The table below lists mean nearest-neighbour distance, Debye temperature and Poisson's ratio for 12 crystals that contain platinum. These are calculated values, obtained with CHGNet 0.3.0 using the chgnet package.

| crystal | mean nearest-neighbour distance (Å) | elastic Debye temperature (K) | Poisson's ratio |
|---|---|---|---|
| Pt3Pb (Cu3Au type) | 2.922 | 138.46 | 0.444 |
| Au3Pt (Cu3Au type) | 2.911 | 99.74 | 0.467 |
| Pt3Sn (Cu3Au type) | 2.872 | 116.46 | 0.472 |
| InPt3 (Cu3Au type) | 2.864 | 140.65 | 0.449 |
| PtSn2 (fluorite) | 2.822 | 67.77 | 0.482 |
| GaPt3 (Cu3Au type) | 2.790 | 123.11 | 0.467 |
| MnPt3 (Cu3Au type) | 2.783 | 152.77 | 0.431 |
| ZnPt3 (Cu3Au type) | 2.781 | 173.89 | 0.434 |
| AlPt3 (Cu3Au type) | 2.775 | 179.22 | 0.431 |
| PtRu2 (CdI2 type) | 2.655 | 290.21 | 0.381 |
| PtTeS (F-43m) | 2.522 | 131.22 | 0.353 |
| PtSi2 (Pnnm) | 2.398 | 241.38 | 0.417 |

The highest Poisson's ratio in the table belongs to PtSn2 (0.482), and the lowest to PtTeS (0.353). Crystals with a higher Poisson's ratio tend to have a larger mean nearest-neighbour distance as well, though this is a tendency rather than a strict rule.

An example that does not fit is PtSn2 against Pt3Pb: 0.482 against 0.444 in Poisson's ratio, but 2.822 Å against 2.922 Å in mean nearest-neighbour distance, so the mean nearest-neighbour distance of PtSn2 is smaller. Along AlPt3 0.431, GaPt3 0.467, InPt3 0.449, where one element goes down the group, the Poisson's ratio is not monotonic.